## Crystals that contain magnesium and their maximum atomic spin moment and band gap on the k-point mesh

The following table contains calculated values: the maximum atomic spin moment and band gap on the k-point mesh of 17 crystals that contain magnesium, obtained with r2SCAN in VASP. Structural relaxation was carried out beforehand, with PBE+U. A gap below 0.1 eV counts as zero. The mean atomic mass is included for reference. It is derived from the formula, not from the calculations.

| crystal | structure | mean atomic mass (u) | max. spin moment of an atom (μB) | gap on the k-point mesh (eV) |
|---|---|---|---|---|
| Ca2Mg2Fe6O13 | Pm | 29 | 4.0 | 0.0 |
| La4MgV3O12 | P-1 | 46 | 1.8 | 0.0 |
| Mg2FeMo2O8 | Cmce | 33 | 3.7 | 0.0 |
| Mg3Mn3CrO8 | C2/m | 28 | 4.4 | 0.0 |
| CsMg2V3O10 | P4/mmm | 31 | 0.0 | 0.0 |
| MgMn8O13 | R-3 | 31 | 4.0 | 0.0 |
| MgFe4Ag3O8 | C2/m | 44 | 4.1 | 0.0 |
| MgTi2Ni2O8 | Cmce | 28 | 1.0 | 0.0 |
| La2MgCrO6 | P-1 | 45 | 2.0 | 0.2 |
| YMgV2O6 | P2_1 | 31 | 1.7 | 0.3 |
| MgMnPdO4 | Imma | 36 | 4.3 | 0.5 |
| MgV2C4O12 | C2 | 19 | 1.9 | 0.6 |
| Mg2MnGaO5 | Ima2 | 28 | 3.6 | 0.6 |
| CsMgVF6 | Imma | 36 | 1.9 | 0.9 |
| Rb2MgCoF6 | P4/mmm | 37 | 2.7 | 1.4 |
| MgTl2FeF7 | Imma | 57 | 4.3 | 2.0 |
| MgMnSi2O6 | C2/c | 23 | 4.6 | 2.9 |

- Sorting the crystals by band gap on the k-point mesh gives no recognizable order in the maximum atomic spin moment.
- The maximum atomic spin moment is largest for MgMnSi2O6, at 4.6 μB, and smallest for CsMg2V3O10, at 0.0 μB.
- Averaged over the 5 crystals that contain vanadium, the maximum atomic spin moment is 1.5 μB. For the remaining crystals the mean is 3.6 μB.